Lattice parameter a, density of states near the Fermi level, density and lattice parameter b across crystals of space group P2_1/m

The table lists the lattice parameter a, density of states near the Fermi level, density and lattice parameter b of 12 crystals of space group P2_1/m, which we calculate with PBE in SIESTA 5.4.2.

```
crystal,a (Å),DOS within 0.2 eV of the Fermi level (states/eV per atom),density (g/cm³),b (Å)
Ta2Se3,6.686,0.42,9.53,3.43
NiIrSiGe,5.354,0.32,10.16,3.53
CuAg2Sn,4.957,0.26,9.29,4.65
Ni2SiGe,5.316,0.32,6.91,3.41
NiPtGe2,5.547,0.38,10.71,3.65
NiMoSiGe,5.719,0.46,7.26,3.35
TaNbSe3,6.713,0.44,8.05,3.46
Nb2Se3,6.688,0.51,6.64,3.47
Ru2SiGe,5.888,0.73,8.70,3.02
NiRuSiGe,5.660,0.37,7.81,3.08
PdPtSi2,5.653,0.28,9.68,3.56
Pt2SiGe,5.765,0.27,12.55,3.67
```

The lattice parameter a and the density of states near the Fermi level follow a common tendency, with a larger lattice parameter a generally going with a higher density of states near the Fermi level. Compared with NiPtGe2, Pt2SiGe has a larger lattice parameter a (5.765 Å against 5.547 Å) but a lower density of states near the Fermi level (0.27 states/eV per atom against 0.38 states/eV per atom), contrary to the trend. NiMoSiGe and Pt2SiGe have nearly the same lattice parameter a (5.719 Å and 5.765 Å), but their density of states near the Fermi level differs clearly (0.46 states/eV per atom against 0.27 states/eV per atom). Averaged over the 3 crystals that contain platinum, the density of states near the Fermi level is 0.31 states/eV per atom, compared with 0.43 states/eV per atom for the rest.